Calculated electron mean free path at 300 K and product of resistivity and mean free path of crystals that contain niobium

Calculations with r2SCAN, run in the unnamed plane-wave code, supplied the electron mean free path at 300 K and product of resistivity and mean free path of the 17 crystals that contain niobium collected in the table below.

```
crystal	electron mean free path at 300 K (nm)	resistivity × mean free path (×10⁻¹⁶ Ω m²)
ZrNbN2 (P-6m2)	4.5	13.5
Nb3CN2 (Amm2)	8.3	20.9
HfNbSi (Ima2)	5.2	14.4
Nb3Ru (Fm-3m)	11.4	9.7
TiNbMo2 (F-43m)	4.3	5.3
TaNb2WC2 (P3m1)	8.5	14.6
NbVC2 (P-6m2)	4.0	8.3
ZrTa2NbSi2 (Fmm2)	4.4	13.9
Ta3Nb2 (I4/mmm)	2.7	4.4
Nb2C (Pnnm)	8.1	16.0
TiNbSi3Ge (C2)	19.3	21.2
NbS (WC type)	4.6	8.1
Ta3NbSi2 (Fmm2)	4.8	19.2
TiNbSi4 (F222)	20.3	20.9
TiNbRhMo (F-43m)	12.8	15.1
HfNbN2 (Pmm2)	3.4	11.6
TiNbN2 (Pmm2)	3.5	11.3
```

The longest electron mean free path at 300 K in the table belongs to TiNbSi4, at 20.3 nm, while Ta3Nb2 sits at the other end with 2.7 nm. Broadly speaking, a larger product of resistivity and mean free path goes hand in hand with a longer electron mean free path at 300 K in this table. Ta3NbSi2 and Nb3Ru go against the tendency: Ta3NbSi2 has the larger product of resistivity and mean free path of the two (19.2 ×10⁻¹⁶ Ω m² against 9.7 ×10⁻¹⁶ Ω m²), while its electron mean free path at 300 K is shorter (4.8 nm against 11.4 nm). The same kind of departure appears for HfNbN2 and NbS. Here HfNbN2 is the crystal with the larger product of resistivity and mean free path, at 11.6 ×10⁻¹⁶ Ω m² rather than 8.1 ×10⁻¹⁶ Ω m², but its electron mean free path at 300 K, 3.4 nm, is shorter than the 4.6 nm of NbS. Nb3CN2 and TiNbSi3Ge are almost identical in product of resistivity and mean free path, at 20.9 ×10⁻¹⁶ Ω m² and 21.2 ×10⁻¹⁶ Ω m², yet their electron mean free path at 300 K differs clearly: 8.3 nm against 19.3 nm.